The table below gives density and volume per atom for 11 crystals that contain zirconium, calculated with LDA using SIESTA 5.4.2. The mean atomic mass is included for reference. It follows from the formula and involves no calculation of the crystal.

| crystal | structure | density (g/cm³) | volume per atom (Å³) | mean atomic mass (u) |
|---|---|---|---|---|
| ZrPt3Te3Se5 | P3m1 | 8.8 | 22.8 | 121.2 |
| ZrHfSe4 | P4/nbm | 7.1 | 22.9 | 97.6 |
| ZrTa2C3 | C2/m | 12.0 | 11.3 | 81.5 |
| Zr2Se3S | Cm | 5.5 | 22.8 | 75.2 |
| ZrSnSe2S2 | Pm | 5.1 | 23.6 | 72.0 |
| ZrTaNbN3 | Imm2 | 10.4 | 10.8 | 67.9 |
| Zr3N4 | Fd-3m | 5.9 | 13.2 | 47.1 |
| ZrTi3Si4 | Pm | 4.8 | 15.0 | 43.4 |
| ZrO2 | Pca2_1 | 6.2 | 11.0 | 41.1 |
| Zr2Ti4NbN7 | R-3m | 6.7 | 10.0 | 40.3 |
| ZrB2 | P6/mmm | 6.3 | 9.9 | 37.6 |

ZrSnSe2S2 has the largest volume per atom in the table, at 23.6 Å³. The smallest volume per atom belongs to ZrB2, at 9.9 Å³. Across the table, a higher mean atomic mass tends to go with a larger volume per atom. Compare ZrPt3Te3Se5 with ZrSnSe2S2. Although ZrPt3Te3Se5 has the higher mean atomic mass (121.2 u, against 72.0 u), its volume per atom of 22.8 Å³ is smaller than the 23.6 Å³ of ZrSnSe2S2. On average, the volume per atom is 23.0 Å³ for the 4 crystals that contain selenium, and 11.6 Å³ for the rest.